### Electron affinity and minimum direct gap in a set of sheets that contain chlorine

We list 21 sheets that contain chlorine in the table below. Each row shows the electron affinity and minimum direct gap of one crystal. These values were computed with r2SCAN+D3(BJ) in GPAW 26.7.0.

| crystal | form | electron affinity (eV) | minimum direct gap (eV) |
|---|---|---|---|
| ZnGeCl6 | 2 layers | 5.0 | 3.0 |
| Bi2BrClO2 | 2 layers | 4.7 | 3.3 |
| BiClO | single layer | 4.5 | 4.0 |
| InSb2S4Cl | single layer | 4.4 | 1.9 |
| GaTeCl | 2 layers | 4.2 | 2.8 |
| Cd2I3Cl | 3 layers | 4.2 | 2.5 |
| ScAlCl6 | 2 layers | 4.1 | 4.3 |
| CdCl2 | parallel, Cl over Cl | 3.8 | 4.5 |
| MgCd2Cl6 | 2 layers | 3.6 | 4.7 |
| AgBiCl2O | single layer | 3.6 | 1.5 |
| CaCdCl4 | single layer | 3.6 | 4.9 |
| ZnCdBr2Cl2 | 2 layers | 3.5 | 4.1 |
| CaZnCl4 | single layer | 3.4 | 5.0 |
| YCl3 | single layer | 3.2 | 5.6 |
| Zn3CdCl8 | single layer | 3.1 | 5.1 |
| CaMg2Cl6 | 2 layers | 2.5 | 6.1 |
| AlCl3 | single layer | 2.0 | 6.3 |
| Mg3ICl5 | single layer | 1.7 | 5.9 |
| MgCl2 | single layer | 1.6 | 7.1 |
| BeCl2 | 2 layers | 1.5 | 6.9 |
| AlClO | 3 layers | 1.4 | 7.1 |

Crystals with a larger minimum direct gap mostly have a smaller electron affinity. Compare BiClO with AgBiCl2O. The minimum direct gap is larger for BiClO (4.0 eV against 1.5 eV). The electron affinity is larger for BiClO (4.5 eV against 3.6 eV). This runs against the tendency. Likewise, ZnGeCl6 has a larger minimum direct gap than InSb2S4Cl, with 3.0 eV against 1.9 eV. Despite this, the electron affinity of ZnGeCl6 is larger than that of InSb2S4Cl, with 5.0 eV against 4.4 eV.